**Crystals that contain silicon: volume per atom and minimum optical phonon frequency from calculation**

SevenNet calculations at the SevenNet-0 level supplied the volume per atom and minimum optical phonon frequency of the 19 crystals that contain silicon collected here.

```
crystal              volume per atom (Å³)  min. optical phonon at Γ (cm⁻¹)
Zr2SiN4 (R3m)                       12.11                            -60.2
Si5Ge3 (Amm2)                       21.48                             95.1
CdSiO3 (R-3)                        10.70                            108.2
Si6GeC7 (R3m)                       10.74                             90.2
FeNi3Si2 (P-3m1)                    10.85                            113.4
NbSi2 (I4/mmm)                      15.01                            177.9
HfSiO4 (C2/m)                       12.26                           -238.6
LaMnCoSi2 (I-4m2)                   16.74                            108.1
CoPdSiGe (Pm)                       13.94                             88.3
PtIrSi2 (P2_1/m)                    15.04                             29.2
TiSiO4 (Fmmm)                       21.55                            -82.3
Si7GeC8 (R3m)                       10.71                             80.4
HfNbCo2Si2 (Pmc2_1)                 13.98                             89.9
TiSi2O6 (C222)                      16.04                            -28.2
Ti3WSi8 (Amm2)                      14.33                             20.7
HfSiSe4 (P-4m2)                     22.55                             40.0
YMoSi (P4/nmm)                      19.56                             99.6
PdSi2 (I4/mcm)                      14.94                           -144.1
La2PdSiO6 (P4/mmm)                  12.30                           -246.5
```

Set against each other, the minimum optical phonon frequencies and volumes per atom of these crystals scatter without a clear pattern. Splitting the table helps: the 5 entries that contain oxygen average -97.5 cm⁻¹ in minimum optical phonon frequency, the remaining ones 59.2 cm⁻¹. The highest minimum optical phonon frequency in the table belongs to NbSi2, at 177.9 cm⁻¹, and the lowest minimum optical phonon frequency to La2PdSiO6, at -246.5 cm⁻¹. Compare CdSiO3 and LaMnCoSi2: nearly equal in minimum optical phonon frequency (108.2 cm⁻¹ and 108.1 cm⁻¹), they differ clearly in volume per atom (10.70 Å³ and 16.74 Å³).

Imaginary phonon frequencies appear in the table as negative numbers. Any such entry means the structure, as shown, is not stable.